## Band gaps across crystals that contain selenium

The table lists band gaps for 7 crystals that contain selenium, calculated with r2SCAN in GPAW 26.7.0. The crystal structures were relaxed beforehand with PBEsol. Mean atomic masses are taken from the formulas, not from the calculations.

```
crystal	structure	mean atomic mass (u)	band gap (eV)
Pb2TeSe	R-3m	155.2	0.7
OsSe2	Pnnm	116.1	0.5
Sn3Te2Se	I4/mmm	115.1	0.0
Cd3Se2S	P3m1	87.9	1.1
RbLiSe2	P6_3/mmc	62.6	1.3
MgZnSe2	R3m	61.9	2.3
K2Se	antifluorite	52.4	2.6
```

Crystals with a larger band gap mostly have a lower mean atomic mass. The trend does not hold for Pb2TeSe and Sn3Te2Se. With 0.7 eV against 0.0 eV, the band gap of Pb2TeSe is larger, while its mean atomic mass, 155.2 u against 115.1 u, is higher. Of the crystals listed, K2Se has the largest band gap (2.6 eV) and Sn3Te2Se the smallest band gap (0.0 eV).